## Electron affinity, minimum direct gap and ionisation energy in a set of films that contain antimony

This table reports calculated electron affinity, minimum direct gap and ionisation energy for 11 films that contain antimony. The calculations were made with PBE in VASP 6.6.1. I took the structures from an earlier relaxation with PBEsol.

<table>
<tr><th>crystal</th><th>crystal structure</th><th>film</th><th>electron affinity (eV)</th><th>minimum direct gap (eV)</th><th>ionisation energy (eV)</th></tr>
<tr><td>GaInSb2(11-20)</td><td>R3m</td><td>8.9 Å</td><td>3.892</td><td>0.895</td><td>4.54</td></tr>
<tr><td>IrSbTe(100)</td><td>Pca2_1</td><td>6.4 Å</td><td>4.362</td><td>0.554</td><td>4.81</td></tr>
<tr><td>AlGaInSb3(100)</td><td>Imm2</td><td>11.1 Å</td><td>4.059</td><td>0.600</td><td>4.55</td></tr>
<tr><td>Al2B3SbN6(11-20)</td><td>–</td><td>8 Å, Sb at the surface</td><td>2.555</td><td>2.561</td><td>5.12</td></tr>
<tr><td>Al6SbAs2P3(100)</td><td>C2</td><td>18.0 Å</td><td>4.464</td><td>0.789</td><td>5.25</td></tr>
<tr><td>AlGa2Sb2As(010)</td><td>Imm2</td><td>8.5 Å</td><td>3.990</td><td>0.798</td><td>4.64</td></tr>
<tr><td>LaSbTe(100)</td><td>P4/nmm</td><td>8.7 Å</td><td>4.154</td><td>0.160</td><td>4.30</td></tr>
<tr><td>SbPO4(010)</td><td>P2_1/m</td><td>18.2 Å</td><td>3.115</td><td>3.787</td><td>6.75</td></tr>
<tr><td>LaSbO4(100)</td><td>Pbcn</td><td>8.1 Å</td><td>4.144</td><td>2.538</td><td>6.67</td></tr>
<tr><td>Al3Sb2P(100)</td><td>Cmc2_1</td><td>12.5 Å</td><td>3.911</td><td>1.311</td><td>5.11</td></tr>
<tr><td>AlIn2Sb2P(010)</td><td>Imm2</td><td>11.0 Å</td><td>4.169</td><td>0.381</td><td>4.48</td></tr>
</table>

The table shows a general trend of larger minimum direct gaps in crystals with higher ionisation energies. The tendency does not hold for IrSbTe(100) and GaInSb2(11-20). The ionisation energy is 4.81 eV for IrSbTe(100) and 4.54 eV for GaInSb2(11-20), so it is higher for IrSbTe(100), whereas the minimum direct gap of IrSbTe(100) (0.554 eV) is smaller than that of GaInSb2(11-20) (0.895 eV). Another case I found runs against the trend as well. For Al6SbAs2P3(100) the ionisation energy is 5.25 eV and for Al3Sb2P(100) it is 5.11 eV, so Al6SbAs2P3(100) has the higher ionisation energy. Even so, the minimum direct gap of Al6SbAs2P3(100), 0.789 eV, is smaller than that of Al3Sb2P(100), 1.311 eV. Among these crystals, the ionisation energy reaches its maximum of 6.75 eV for SbPO4(010) and its minimum of 4.30 eV for LaSbTe(100).